# The ionisation energy and net spin moment per atom of films with (010) faces

The table below lists the ionisation energy and net spin moment per atom of 8 films with (010) faces, all calculated with PBEsol in Quantum ESPRESSO.

| crystal | crystal structure | film | ionisation energy (eV) | net moment per atom (μB) |
|---|---|---|---|---|
| Ca3MnO4(010) | C2/m | 8.3 Å | 1.979 | 0.625 |
| BaNiF4(010) | Cmc2_1 | 14.4 Å | 5.575 | 0.333 |
| NaCoF4(010) | Cmmm | 3.6 Å | 6.738 | 0.667 |
| La2FeS2O2(010) | C2/m | 7.8 Å | 2.804 | 0.571 |
| TiNbO4(010) | Pnc2 | 9.3 Å | 4.641 | 0.000 |
| CsCrCl3(010) | C2/m | 7.1 Å | 3.675 | 0.800 |
| TaCrO4(010) | Cmmm | 6.6 Å | 5.043 | 0.500 |
| MnZnCdTe3(010) | Imm2 | 8.8 Å | 4.739 | 0.833 |

The net spin moment per atom spans from 0.000 μB for TiNbO4(010) up to 0.833 μB for MnZnCdTe3(010). Within this set, the net spin moment per atom and the ionisation energy do not follow each other in any clear way.